Summary of outward shift of the neighbours, defect formation energy and maximum shift of a host atom across point defects in crystals that contain arsenic

Calculated outward shift of the neighbours, defect formation energy and maximum shift of a host atom for 18 point defects in crystals that contain arsenic are tabulated here. Method: MACE-MPA-0, program: MACE.

```json
[
  {"crystal": "Al6SbAs2P3", "crystal structure": "C2", "defect": "P-on-As antisite, cell of 36 atoms", "mean outward shift of neighbours (Å)": -0.07, "defect formation energy (eV)": -0.316, "max. shift of a host atom (Å)": 0.1},
  {"crystal": "GaAs", "crystal structure": "NiAs type", "defect": "Ga vacancy, cell of 35 atoms", "mean outward shift of neighbours (Å)": 0.02, "defect formation energy (eV)": 1.113, "max. shift of a host atom (Å)": 0.3},
  {"crystal": "SbAs", "crystal structure": "R3m", "defect": "As vacancy, cell of 31 atoms", "mean outward shift of neighbours (Å)": -0.19, "defect formation energy (eV)": 1.161, "max. shift of a host atom (Å)": 0.2},
  {"crystal": "CdSnAsP", "crystal structure": "R3m", "defect": "Sn vacancy, cell of 27 atoms", "mean outward shift of neighbours (Å)": -0.78, "defect formation energy (eV)": 1.196, "max. shift of a host atom (Å)": 2.5},
  {"crystal": "ZnCdSn2As4", "crystal structure": "I-4", "defect": "Zn vacancy, cell of 39 atoms", "mean outward shift of neighbours (Å)": -0.24, "defect formation energy (eV)": 1.204, "max. shift of a host atom (Å)": 0.2},
  {"crystal": "Ga2SbAs", "crystal structure": "P3m1", "defect": "Sb-on-Ga antisite (next to 1 As and 3 Sb), cell of 36 atoms", "mean outward shift of neighbours (Å)": 0.19, "defect formation energy (eV)": 1.223, "max. shift of a host atom (Å)": 0.2},
  {"crystal": "NaCuAs", "crystal structure": "P6_3/mmc", "defect": "Cu-on-As antisite, cell of 24 atoms", "mean outward shift of neighbours (Å)": 0.11, "defect formation energy (eV)": 1.621, "max. shift of a host atom (Å)": 0.1},
  {"crystal": "Al2Ga2As3P", "crystal structure": "P3m1", "defect": "As-on-Al antisite (next to 1 As and 3 P), cell of 32 atoms", "mean outward shift of neighbours (Å)": 0.09, "defect formation energy (eV)": 2.083, "max. shift of a host atom (Å)": 0.1},
  {"crystal": "Ga2In2AsP3", "crystal structure": "R3m", "defect": "In vacancy (next to 1 As and 3 P), cell of 31 atoms", "mean outward shift of neighbours (Å)": -0.28, "defect formation energy (eV)": 2.174, "max. shift of a host atom (Å)": 0.3},
  {"crystal": "ZrCuSiAs", "crystal structure": "P4/nmm", "defect": "Si vacancy, cell of 31 atoms", "mean outward shift of neighbours (Å)": 0.02, "defect formation energy (eV)": 2.220, "max. shift of a host atom (Å)": 0.0},
  {"crystal": "GaIn2As2P", "crystal structure": "Cm", "defect": "Ga vacancy (next to 4 As), cell of 23 atoms", "mean outward shift of neighbours (Å)": -0.23, "defect formation energy (eV)": 2.271, "max. shift of a host atom (Å)": 0.3},
  {"crystal": "Ga5As2P3", "crystal structure": "R3m", "defect": "Ga vacancy (site 1 of 5), cell of 29 atoms", "mean outward shift of neighbours (Å)": -0.31, "defect formation energy (eV)": 2.343, "max. shift of a host atom (Å)": 0.3},
  {"crystal": "TaAs2", "crystal structure": "C2/m", "defect": "As vacancy (5-fold site), −0.8% biaxial strain in the (010) plane, cell of 35 atoms", "mean outward shift of neighbours (Å)": 0.05, "defect formation energy (eV)": 2.544, "max. shift of a host atom (Å)": 0.1},
  {"crystal": "Al5Ga3AsP7", "crystal structure": "R3m", "defect": "Ga vacancy (site 2 of 3), cell of 47 atoms", "mean outward shift of neighbours (Å)": -0.13, "defect formation energy (eV)": 3.295, "max. shift of a host atom (Å)": 0.1},
  {"crystal": "Al2Ga2AsP3", "crystal structure": "Pmm2", "defect": "Al vacancy, cell of 31 atoms", "mean outward shift of neighbours (Å)": -0.17, "defect formation energy (eV)": 3.308, "max. shift of a host atom (Å)": 0.3},
  {"crystal": "CeNiAs", "crystal structure": "P6_3/mmc", "defect": "Ce vacancy, cell of 23 atoms", "mean outward shift of neighbours (Å)": 0.03, "defect formation energy (eV)": 3.373, "max. shift of a host atom (Å)": 0.2},
  {"crystal": "Al2In2AsP3", "crystal structure": "Cm", "defect": "Al vacancy (next to 4 P), +0.5% biaxial strain in the (001) plane, cell of 31 atoms", "mean outward shift of neighbours (Å)": -0.10, "defect formation energy (eV)": 3.710, "max. shift of a host atom (Å)": 0.2},
  {"crystal": "Al2AsP", "crystal structure": "R3m", "defect": "P vacancy, +1.2% biaxial strain in the (0001) plane, cell of 27 atoms", "mean outward shift of neighbours (Å)": -0.26, "defect formation energy (eV)": 3.713, "max. shift of a host atom (Å)": 0.5}
]
```

The outward shift of the neighbours is largest for the Sb-on-Ga antisite in Ga2SbAs and smallest for the Sn vacancy in CdSnAsP, at 0.19 Å and -0.78 Å. In most cases a larger maximum shift of a host atom comes with a smaller outward shift of the neighbours. The comparison between the Sb-on-Ga antisite in Ga2SbAs and the Si vacancy in ZrCuSiAs breaks the pattern. The maximum shift of a host atom is 0.2 Å for the Sb-on-Ga antisite in Ga2SbAs and 0.0 Å for the Si vacancy in ZrCuSiAs, but the outward shift of the neighbours of the Sb-on-Ga antisite in Ga2SbAs, 0.19 Å, is larger than the 0.02 Å found for the Si vacancy in ZrCuSiAs. Defects are neutral, and their energies are for atoms exchanged with the pure elements.